Sheets that contain sulfur, work function and density of states near the Fermi level

This page lists the work function and density of states near the Fermi level of 11 sheets that contain sulfur. I calculated all values with LDA in SIESTA. Structure relaxation was done earlier with PBE+D3(BJ), and I kept those structures here.

| crystal | form | work function (eV) | DOS within 0.2 eV of the Fermi level (states/eV per atom) |
|---|---|---|---|
| Ti2Sn2SeS7 | 2 layers | 6.370 | 0.19 |
| NbMo2S6 | single layer | 6.120 | 0.44 |
| NbSeS | parallel, Se over a hollow | 6.085 | 0.91 |
| Ta4MoS10 | single layer | 6.083 | 0.51 |
| Nb5S8 | 2 layers | 6.061 | 0.34 |
| HfSnSe2S2 | single layer | 6.004 | 0.17 |
| NbW3S8 | 2 layers | 5.979 | 0.32 |
| NbWSe3S | 2 layers | 5.920 | 0.63 |
| Ta2PdSe3S3 | 2 layers | 5.487 | 0.15 |
| HfTeS | single layer | 5.139 | 0.23 |
| ReMoS4 | 3 layers | 4.726 | 0.45 |

Between work function and density of states near the Fermi level there is no clear pattern in this table. The highest density of states near the Fermi level in the table belongs to NbSeS (0.91 states/eV per atom), the lowest to Ta2PdSe3S3 (0.15 states/eV per atom).